Crystals of two elements: Debye temperature, longitudinal speed of sound, elastic constant C44 and density

We calculated the Debye temperature, longitudinal speed of sound, elastic constant C44 and density of 11 crystals of two elements with HISS, using the unnamed plane-wave code. The table collects the results.

```
crystal     structure  elastic Debye temperature (K)  longitudinal speed of sound (km/s)  C44 (GPa)  density (g/cm³)
Na3P        ReO3 type                            256                                 4.9          3              1.0
Au3N        ReO3 type                            195                                 3.5         18             13.0
MgS          wurtzite                            382                                 6.6         21              2.1
Y2C              R-3m                            359                                 5.4         24              4.6
Cd2Si    antifluorite                            250                                 4.0         31              6.4
Lu2C             R-3m                            285                                 4.0         31              9.6
NiGe2        fluorite                            309                                 4.9         43              7.5
ScCu        CsCl type                            392                                 5.5         45              5.2
NiMo3           Pm-3n                            468                                 6.6         83             10.3
ScCo        CsCl type                            566                                 6.9        109              5.8
Pt3Re          I4/mmm                            372                                 5.1        206             21.9
```

Crystals with a higher Debye temperature mostly have a higher longitudinal speed of sound too. Lu2C and Na3P go against this. Lu2C has the higher Debye temperature, 285 K to 256 K, while its longitudinal speed of sound of 4.0 km/s is lower than the 4.9 km/s of Na3P. The Debye temperature ranges from 195 K for Au3N up to 566 K for ScCo.